Below are the effective hole mass, effective electron mass and band gap of 11 crystals of three elements. All values were calculated with PBE+D3, using CP2K. The structures used here are those relaxed with PBE.

| crystal | structure | hole mass (mₑ) | electron mass (mₑ) | band gap (eV) |
|---|---|---|---|---|
| Cd6Te5Se | P31m | 0.160 | 0.054 | 0.53 |
| Si4SnC5 | R3m | 0.616 | 0.372 | 1.11 |
| Na3AuBr4 | I4/mmm | 0.548 | 0.391 | 0.47 |
| AlBiO3 | R-3c | 1.026 | 0.469 | 2.33 |
| LuAl3O6 | R3 | 2.349 | 0.370 | 4.82 |
| B4P3N | Pmm2 | 0.299 | 0.384 | 0.77 |
| RbAu3O2 | P-3m1 | 0.612 | 1.380 | 1.78 |
| In2Ge2O7 | C2/m | 1.232 | 0.220 | 1.67 |
| Ag4I3Cl | Pm-3m | 0.419 | 0.297 | 0.39 |
| RbLi3O2 | P-3m1 | 6.158 | 0.516 | 1.88 |
| Si7SnC8 | R3m | 0.617 | 0.442 | 0.54 |

Highest value of band gap: LuAl3O6, 4.82 eV. Lowest value: Ag4I3Cl, 0.39 eV. The effective hole mass and the band gap tend to rise together. Na3AuBr4 and B4P3N run against this tendency. Na3AuBr4 has the larger effective hole mass, 0.548 mₑ against 0.299 mₑ, but its band gap, 0.47 eV, is smaller than the 0.77 eV of B4P3N. Another counterexample: the effective hole mass is larger for Ag4I3Cl (0.419 mₑ) than for Cd6Te5Se (0.160 mₑ), whereas the band gap is smaller for Ag4I3Cl (0.39 eV) than for Cd6Te5Se (0.53 eV). Mean band gap: 2.50 eV for the 5 crystals that contain oxygen, 0.64 eV for the rest.